## Calculated maximum shift of a host atom and defect formation energy of tungsten vacancies

Each of the 8 tungsten vacancies in the table was calculated with PET-OMat-S in UPET, and the rows give the resulting maximum shift of a host atom and defect formation energy.

```
crystal    crystal structure                                                     defect  max. shift of a host atom (Å)  defect formation energy (eV)
WMo2Si6                 C222                                W vacancy, cell of 35 atoms                          0.116                         2.446
VW4Si7Ge3                 Cm                  W vacancy (site 3 of 4), cell of 29 atoms                          0.161                         3.264
WSe2                       –                         W vacancy, sheet, cell of 35 atoms                          0.068                         2.420
W3TeS5                     –  W vacancy (next to 5 S and 1 Te), sheet, cell of 26 atoms                          0.164                         4.993
TaCoW2                 F-43m         W vacancy (next to 4 Co and 4 W), cell of 31 atoms                          0.059                         2.386
W3Mo                    P2/m                  W vacancy (site 2 of 2), cell of 31 atoms                          0.028                         3.232
NbWSeS3                    –                         W vacancy, sheet, cell of 35 atoms                          0.277                         5.400
TaWC                    P3m1                                W vacancy, cell of 26 atoms                          0.088                         2.920
```

Crystals with a higher defect formation energy tend to have a larger maximum shift of a host atom as well. The defect formation energy of the W vacancy in W3Mo is higher than that of the W vacancy in WMo2Si6, 3.232 eV compared with 2.446 eV, and still its maximum shift of a host atom is smaller: 0.028 Å for the W vacancy in W3Mo, 0.116 Å for the W vacancy in WMo2Si6. In the defect formation energy column, the top value is found for the W vacancy in NbWSeS3 and the bottom value for the W vacancy in TaCoW2, 5.400 eV and 2.386 eV respectively.